# Computed density of states near the Fermi level and work function, films with (001) faces

This table holds density of states near the Fermi level and work function of 8 films with (001) faces, all worked out by calculation in GPAW with PBE+SOC. Before these calculations, each structure was relaxed using PBE.

```
crystal,crystal structure,film,DOS within 0.2 eV of the Fermi level (states/eV per atom),work function (eV)
HfSi(001),Pnma,10.5 Å,0.614,4.046
YS(001),rock salt,8.3 Å,0.344,2.394
Ta2Au5(001),–,"12 Å, Ta at the surface",1.214,4.756
HfC(001),rock salt,18.6 Å,0.126,4.025
LaAs(001),rock salt,6.2 Å,0.054,3.542
PtRh2(001),–,"12 Å, Pt at the surface",1.591,5.472
Rh(001),–,"12 Å, Rh at the surface",1.533,5.053
LaSe(001),rock salt,12.2 Å,0.661,2.463
```

On the whole, the work function is larger where the density of states near the Fermi level is higher. Not every pair follows the tendency. YS(001) has a higher density of states near the Fermi level than LaAs(001) (0.344 states/eV per atom and 0.054 states/eV per atom), but its work function is smaller (2.394 eV and 3.542 eV).

Likewise for LaSe(001) and HfC(001). The density of states near the Fermi level of LaSe(001) is higher (0.661 states/eV per atom against 0.126 states/eV per atom), but its work function is smaller (2.463 eV against 4.025 eV). The work function ranges from 2.394 eV for YS(001) to 5.472 eV for PtRh2(001).